Below you'll find 7 tin vacancies with their maximum gap near the Fermi level and defect formation energy. These are calculated values. The method was rev-vdW-DF2, run in Quantum ESPRESSO 7.5.

```
crystal,crystal structure,defect,max. gap near the Fermi level (eV),defect formation energy (eV)
GeSnO2,P4/nmm,"Sn vacancy, cell of 31 atoms",1.2,3.243
SnBr2,Pnma,"Sn vacancy, cell of 23 atoms",1.1,-0.234
SnPbO2,P4mm,"Sn vacancy, cell of 31 atoms",0.9,3.459
SnBiSbTe4,R3m,"Sn vacancy, cell of 27 atoms",0.5,1.302
GeSnSe2,Pmc2_1,"Sn vacancy, cell of 31 atoms",0.5,1.996
SnSb2Te4,R-3m,"Sn vacancy, cell of 27 atoms",0.5,1.129
HfSnSe4,P-3m1,"Sn vacancy, cell of 23 atoms",0.3,2.621
```

The Sn vacancy in SnPbO2 comes out with the highest defect formation energy, 3.459 eV. At the other end is the Sn vacancy in SnBr2, with −0.234 eV. Knowing the defect formation energy of a crystal here tells you little about its maximum gap near the Fermi level.

These are neutral defects. The energies are given for atoms exchanged with the pure elements.